**Crystals that contain phosphorus: Fermi velocities**

The Fermi velocities of 6 crystals that contain phosphorus were calculated with optB88-vdW, using VASP 6.6.1, and are given in the table. Geometries come from an earlier relaxation with PBE. The mean atomic mass is fixed by the formula and is not a result of the runs.

| crystal | structure | mean Fermi velocity (×10⁵ m/s) | mean atomic mass (u) |
|---|---|---|---|
| NbVAsP | Imm2 | 2.48 | 62 |
| MgIrP2 | R3m | 4.94 | 70 |
| CrP | NiAs type | 3.37 | 41 |
| TaNbP2 | P-6m2 | 3.63 | 84 |
| HfVAsP | Imm2 | 1.97 | 84 |
| TaVAsP | Imm2 | 2.55 | 84 |

Sorting by mean atomic mass gives no clear trend in Fermi velocity.